# Effective electron mass and band gap of crystals that contain gallium

Calculations with PBEsol in Quantum ESPRESSO 7.5 supply the effective electron mass and band gap of 8 crystals that contain gallium, which the following table sets side by side. We take the mean atomic mass straight from each formula rather than from the calculations.

```
crystal	electron mass (mₑ)	band gap (eV)	mean atomic mass (u)
Al5GaN6 (Amm2)	0.303	2.79	24
Ga2B3N5 (Cm)	0.437	2.85	24
AlGaO3 (P2_1)	0.409	3.33	29
ScAl2Ga2N5 (R3m)	0.239	2.56	31
Y3GaO6 (Cmc2_1)	0.463	3.75	43
YGa2N3 (P3m1)	0.160	1.31	45
Al2Ga2B3As7 (I-4m2)	0.298	0.56	54
Al2GaInAs3P (Pm)	0.093	0.99	62
```

Where the effective electron mass is larger, the band gap tends to be larger too. Compare Al2Ga2B3As7 with YGa2N3. The effective electron mass is larger for Al2Ga2B3As7, 0.298 mₑ against 0.160 mₑ, and still the band gap of Al2Ga2B3As7 is smaller: 0.56 eV against 1.31 eV.